Crystals that contain titanium, calculated elastic constant C44 and transverse speed of sound

The table lists elastic constant C44 and transverse speed of sound for 17 crystals that contain titanium, calculated with PBEsol in Quantum ESPRESSO.

\begin{tabular}{lrr}
\hline
crystal & C44 (GPa) & transverse speed of sound (km/s) \\
\hline
TiMo (CsCl type) & 5.3 & 1.3 \\
Ti2Ni (antifluorite) & 4.9 & 1.4 \\
TiRe (CsCl type) & 76.6 & 2.5 \\
TiTa2Ru3 (P4/mmm) & 90.8 & 2.6 \\
Ti2Pt2SiGe (P-4m2) & 91.1 & 2.7 \\
Ba2TiPbO6 (P4mm) & 74.3 & 3.2 \\
Li2TiAl (Heusler) & 76.7 & 4.4 \\
ZrHfTi2N4 (P4mm) & 137.6 & 4.6 \\
Sr2TiMnO6 (Fm-3m) & 118.9 & 4.6 \\
TiTaC2 (R-3m) & 241.5 & 4.7 \\
HfTi3C4 (P4/mmm) & 170.0 & 5.1 \\
ZrTiN2 (P4/mmm) & 139.0 & 5.2 \\
CaTiO3 (cubic perovskite) & 98.3 & 5.3 \\
Ti2CO (R-3m) & 153.3 & 5.3 \\
TiN (NiAs type) & 94.7 & 5.3 \\
LiTiO2 (P4/mmm) & 140.3 & 5.6 \\
Ti3NbN4 (Pm-3m) & 156.9 & 5.7 \\
\hline
\end{tabular}

The highest transverse speed of sound is found for Ti3NbN4 and the lowest transverse speed of sound for TiMo, at 5.7 km/s and 1.3 km/s. Crystals with a higher transverse speed of sound mostly have a higher elastic constant C44. An exception: the transverse speed of sound of CaTiO3 is higher than that of TiTaC2 (5.3 km/s against 4.7 km/s), whereas its elastic constant C44 is lower (98.3 GPa against 241.5 GPa). The tendency also fails for TiN and ZrHfTi2N4. With transverse speed of sound values of 5.3 km/s and 4.6 km/s, TiN has the higher transverse speed of sound, yet its elastic constant C44, 94.7 GPa, is lower than that of ZrHfTi2N4, 137.6 GPa. Of the crystals listed, 4 contain nitrogen. Their mean transverse speed of sound is 5.2 km/s, compared with 3.7 km/s for the others.